### Mean nearest-neighbour distance, density and formation energy in a set of crystals that contain phosphorus

For 11 crystals that contain phosphorus, the mean nearest-neighbour distance, density and formation energy were calculated with PBEsol, using the unnamed code, and the results are collected in the following table.

```
crystal    structure  mean nearest-neighbour distance (Å)  density (g/cm³)  formation energy (eV/atom)
ThYP4         Pmn2_1                               2.6891              6.3                      -1.061
SrSnP         P4/nmm                               2.6434              4.7                      -0.779
CaSiP2         I-42d                               2.3913              2.6                      -0.694
Al2PN           P3m1                               2.0247              2.7                      -0.690
Mg3P2           Ia-3                               2.5307              2.1                      -0.659
MgNi2P          Pnma                               2.3189              5.8                      -0.615
Zr4P4C        I4/mmm                               2.4390              3.9                      -0.531
Al4Ga3P7         R3m                               2.3620              3.1                      -0.503
Al4PS3N        P-6m2                               2.3166              2.7                      -0.423
In4B2As5P         P1                               2.2337              5.6                       0.006
AlGaPN         I-4m2                               2.2922              4.6                       0.023
```

- A tendency can be seen in the table: a larger mean nearest-neighbour distance mostly comes with a lower formation energy.
- An exception is Al4Ga3P7. Its mean nearest-neighbour distance of 2.3620 Å exceeds the 2.0247 Å of Al2PN, but its formation energy, -0.503 eV/atom, is higher than that of Al2PN, -0.690 eV/atom.
- Of the crystals listed, ThYP4 has the largest mean nearest-neighbour distance, 2.6891 Å, and Al2PN the smallest, 2.0247 Å.
- Al4PS3N (mean nearest-neighbour distance 2.3166 Å, formation energy -0.423 eV/atom) and AlGaPN (mean nearest-neighbour distance 2.2922 Å, formation energy 0.023 eV/atom) agree closely in the first property and differ clearly in the second.